Listed here are 11 crystals that contain antimony with their mean nearest-neighbour distance and density, as calculated with MACE-MPA-0 in MACE 0.3.16. Mean atomic masses are taken from the formula of each crystal. They are not calculated results.

```
crystal	mean nearest-neighbour distance (Å)	mean atomic mass (u)	density (g/cm³)
BaPd2SbP (P4mm)	2.72	101	7.08
TaSbO5 (Pmma)	1.96	55	6.37
GaIn2Tl2Sb5 (Imm2)	2.81	132	6.16
Ga6InSb7 (Imm2)	2.70	99	5.36
Ga6Sb5As (P3m1)	2.63	92	5.29
Ga2SbAs (R3m)	2.54	84	5.21
Al2GaIn3Sb3As3 (Pmm2)	2.61	88	4.96
Ga4SbAsP2 (R3m)	2.44	67	4.73
VSbO5 (Pm)	1.87	36	4.57
AlSb (zinc blende)	2.69	74	4.13
Al2SbP (Cm)	2.45	52	3.48
```

The mean nearest-neighbour distance ranges from 1.87 Å for VSbO5 to 2.81 Å for GaIn2Tl2Sb5. Where one crystal has a higher mean atomic mass than another, its mean nearest-neighbour distance is usually larger too. Compare Al2GaIn3Sb3As3 and AlSb. Although the mean atomic mass of Al2GaIn3Sb3As3 (88 u) is higher than that of AlSb (74 u), the mean nearest-neighbour distance of Al2GaIn3Sb3As3 (2.61 Å) is smaller than that of AlSb (2.69 Å).